Each of the 8 point defects in crystals that contain oxygen below was calculated with PBE in VASP, and the table gives the resulting maximum gap near the Fermi level, change in volume per atom and distance to the site's neighbours.

| crystal | crystal structure | defect | max. gap near the Fermi level (eV) | change in volume (%) | mean distance to neighbours (Å) |
|---|---|---|---|---|---|
| MgZn2O3 | Cmc2_1 | Br-doped, cell of 24 atoms | 1.2 | 7.45 | 2.49 |
| MgSn2PbO6 | R3 | Cl-doped, cell of 30 atoms | 1.5 | 5.65 | 2.69 |
| TaNO | P2_1/c | 12.5% S | 1.7 | 5.03 | 2.36 |
| LaScSi2O7 | C2 | 14.3% N | 2.7 | 2.70 | 1.72 |
| ZnO | zinc blende | Au-doped, cell of 32 atoms | 0.4 | 1.79 | 2.28 |
| ZnSnO3 | R32 | N-doped, cell of 40 atoms | 0.5 | 0.22 | 2.17 |
| Zn2Al3GaO8 | R-3m | Mg-doped, cell of 28 atoms | 3.6 | -0.08 | 1.97 |
| WO3 | P-42_1m | V-doped, cell of 32 atoms | 1.1 | -0.77 | 1.92 |

The change in volume per atom and the distance to the site's neighbours tend to go together. A larger change in volume per atom usually comes with a larger distance to the site's neighbours. Compare LaScSi2O7 with 14.3% N and N-doped ZnSnO3: the change in volume per atom is 2.70 % for LaScSi2O7 with 14.3% N and 0.22 % for N-doped ZnSnO3, while the distance to the site's neighbours is 1.72 Å and 2.17 Å. So here the larger change in volume per atom goes with the smaller distance to the site's neighbours.